For this exercise, 10 films that contain copper were calculated with PET-OMat-S in UPET 0.3.1, and the table gives their surface energy and mean nearest-neighbour distance.

```json
[
  {"crystal": "MgZnCuO3(11-20)", "crystal structure": "P3m1", "film": "6.4 Å", "surface energy (J/m²)": 0.89, "mean nearest-neighbour distance (Å)": 1.898},
  {"crystal": "CoCuSiGe(010)", "crystal structure": "Pmc2_1", "film": "5.7 Å", "surface energy (J/m²)": 1.32, "mean nearest-neighbour distance (Å)": 2.341},
  {"crystal": "AlCu3(100)", "crystal structure": "Pmmn", "film": "8.3 Å", "surface energy (J/m²)": 1.38, "mean nearest-neighbour distance (Å)": 2.578},
  {"crystal": "NiCuRu2(11-20)", "crystal structure": "R-3m", "film": "5.2 Å", "surface energy (J/m²)": 2.27, "mean nearest-neighbour distance (Å)": 2.477},
  {"crystal": "Al4CuRu(11-20)", "crystal structure": "R-3m", "film": "4.0 Å", "surface energy (J/m²)": 1.28, "mean nearest-neighbour distance (Å)": 2.458},
  {"crystal": "CuInS2(110)", "crystal structure": "I-42d", "film": "9.9 Å", "surface energy (J/m²)": 0.40, "mean nearest-neighbour distance (Å)": 2.323},
  {"crystal": "GaCuSe2(110)", "crystal structure": "I-42d", "film": "6.0 Å", "surface energy (J/m²)": 0.30, "mean nearest-neighbour distance (Å)": 2.388},
  {"crystal": "Ni2Cu7(10-10)", "crystal structure": "P-31m", "film": "15.0 Å", "surface energy (J/m²)": 1.93, "mean nearest-neighbour distance (Å)": 2.482},
  {"crystal": "Ni2Cu3(001)", "crystal structure": "Immm", "film": "19.0 Å", "surface energy (J/m²)": 2.42, "mean nearest-neighbour distance (Å)": 2.461},
  {"crystal": "AlNiCu(100)", "crystal structure": "I4mm", "film": "7.3 Å", "surface energy (J/m²)": 1.92, "mean nearest-neighbour distance (Å)": 2.452}
]
```

Of the crystals in the table, Ni2Cu3(001) has the highest surface energy, 2.42 J/m², and GaCuSe2(110) the lowest, 0.30 J/m². Crystals with a higher surface energy mostly have a larger mean nearest-neighbour distance as well. Check Ni2Cu3(001) and AlCu3(100) for yourself. Ni2Cu3(001) has the higher surface energy (2.42 J/m², against 1.38 J/m² for AlCu3(100)), yet its mean nearest-neighbour distance (2.461 Å) is smaller than that of AlCu3(100) (2.578 Å). The trend also fails for MgZnCuO3(11-20) and GaCuSe2(110): MgZnCuO3(11-20) has the higher surface energy of the two (0.89 J/m² against 0.30 J/m²), but its mean nearest-neighbour distance is smaller, 1.898 Å compared with 2.388 Å for GaCuSe2(110). A mean surface energy of 2.13 J/m² is found for the 4 crystals that contain nickel, and one of 0.93 J/m² for the rest.